**Comparing effective hole mass, volume per atom and band gap among crystals of space group P2_1/c**

For 8 crystals of space group P2_1/c, the effective hole mass, volume per atom and band gap were computed with PBE. The program used was VASP 6.6.1. The table summarises the results.

| crystal | hole mass (mₑ) | volume per atom (Å³) | band gap (eV) |
|---|---|---|---|
| Na2ZnTe2 | 0.5 | 30.5 | 1.7 |
| Rb2SrPbBr6 | 0.5 | 40.0 | 2.7 |
| SnPSe3 | 0.8 | 27.2 | 1.3 |
| GePSe3 | 1.0 | 26.3 | 1.4 |
| SnPO3 | 1.2 | 21.2 | 3.8 |
| SiPSe3 | 1.5 | 27.0 | 1.3 |
| NbAlO4 | 1.6 | 9.6 | 1.7 |
| HfB2O5 | 3.8 | 8.7 | 4.4 |

The volume per atom ranges from 8.7 Å³ for HfB2O5 to 40.0 Å³ for Rb2SrPbBr6. When we compare effective hole mass and volume per atom, we find that they tend to move in opposite directions: a larger effective hole mass mostly goes with a smaller volume per atom. The trend does not hold for SiPSe3 and GePSe3. Although the effective hole mass of SiPSe3 is larger (1.5 mₑ compared with 1.0 mₑ), its volume per atom of 27.0 Å³ is larger than the 26.3 Å³ of GePSe3. In the series SiPSe3 27.0 Å³, GePSe3 26.3 Å³, SnPSe3 27.2 Å³, a single element is replaced by the next one down its group. The volume per atom rises at some steps and falls at others.